I calculated the density of states near the Fermi level and change in volume per atom of 8 point defects in crystals that contain niobium with HSE06, using the unnamed code, and put the results in the table below.

| crystal | crystal structure | defect | DOS within 0.4 eV of the Fermi level (states/eV per atom) | change in volume (%) |
|---|---|---|---|---|
| CaNbPd6 | P4/mmm | Mg-doped, cell of 32 atoms | 0.22 | -1.41 |
| NbAu2 | P6/mmm | 8.33% Pt | 0.24 | -0.85 |
| Nb4Sn3 | I4/mmm | Ga-doped, cell of 35 atoms | 0.43 | -0.79 |
| TaNb2SiC4 | P3m1 | N-doped, cell of 32 atoms | 0.32 | -0.51 |
| Nb2GaC | P6_3/mmc | Ti-doped, cell of 32 atoms | 0.32 | -0.48 |
| Nb3Pt | Pm-3n | Cu-doped, cell of 32 atoms | 0.79 | -0.43 |
| NbC | rock salt | Sc-doped, cell of 32 atoms | 0.31 | 0.42 |
| Nb | bcc | 6.25% Ba | 1.05 | 3.89 |

I see a tendency for a larger change in volume per atom to come with a higher density of states near the Fermi level, with a few entries that don't follow it. One case that doesn't fit is Sc-doped NbC compared with Ga-doped Nb4Sn3. The change in volume per atom of Sc-doped NbC is 0.42 % and that of Ga-doped Nb4Sn3 is -0.79 %, but the density of states near the Fermi level of Sc-doped NbC (0.31 states/eV per atom) is lower than the 0.43 states/eV per atom of Ga-doped Nb4Sn3. Nb with 6.25% Ba has the highest density of states near the Fermi level in the table at 1.05 states/eV per atom, and Mg-doped CaNbPd6 has the lowest density of states near the Fermi level at 0.22 states/eV per atom.